In this example we look at 12 crystals of space group Pmm2 that contain phosphorus. For each of them the table gives the maximum zone-centre phonon frequency without LO shift and lattice parameter a, all calculated with PET-OMat-S using UPET 0.3.1.

```
crystal      max. phonon at Γ, no LO shift (cm⁻¹)   a (Å)
In6Sb5P                                       278  4.6138
In2B2SbAs2P                                   538  3.8216
Na4Fe4As3P                                    367  3.9097
Al6Sb5P                                       393  4.3176
Be3BiP                                        475  3.6590
InSbAsP                                       239  4.1371
Cu3SbP                                        340  3.1705
Al4Sb3P                                       385  4.2727
Al4SbPN2                                      570  3.5531
CoNiAsP                                       357  3.4883
Ga6Sb5P                                       319  4.3154
Nb4AsP3                                       365  3.3768
```

Of all the crystals listed, Al4SbPN2 has the highest maximum zone-centre phonon frequency without LO shift (570 cm⁻¹) and InSbAsP the lowest (239 cm⁻¹). If we compare the lattice parameter a with the maximum zone-centre phonon frequency without LO shift, no clear pattern appears in these data. In Al6Sb5P 393 cm⁻¹, Ga6Sb5P 319 cm⁻¹, In6Sb5P 278 cm⁻¹, one element is exchanged for the next heavier member of its group, and each exchange lowers the maximum zone-centre phonon frequency without LO shift.